Below are the mean nearest-neighbour distance and density of 7 crystals that contain arsenic, all calculated in MACE 0.3.16 at the MACE-MPA-0 level.

```
crystal,mean nearest-neighbour distance (Å),density (g/cm³)
MnAsO4 (Cmcm),1.7538,4.26
LiAsF6 (R-3),1.8118,3.04
Al2Ga2AsPN2 (P1),2.0581,4.25
MgCdSi2As2P2 (P-4),2.3902,3.67
In4As3P (P-43m),2.6312,5.14
In2AsP (P4/nmm),2.7466,6.26
In6Sb2As3P (P3m1),2.8532,6.62
```

The mean nearest-neighbour distance mostly rises with the density: a higher density tends to come with a larger mean nearest-neighbour distance. MnAsO4 goes against this: its density is higher than that of MgCdSi2As2P2 (4.26 g/cm³ against 3.67 g/cm³), yet its mean nearest-neighbour distance is smaller (1.7538 Å against 2.3902 Å). The 3 crystals that contain indium have a mean density of 6.01 g/cm³, the others one of 3.80 g/cm³.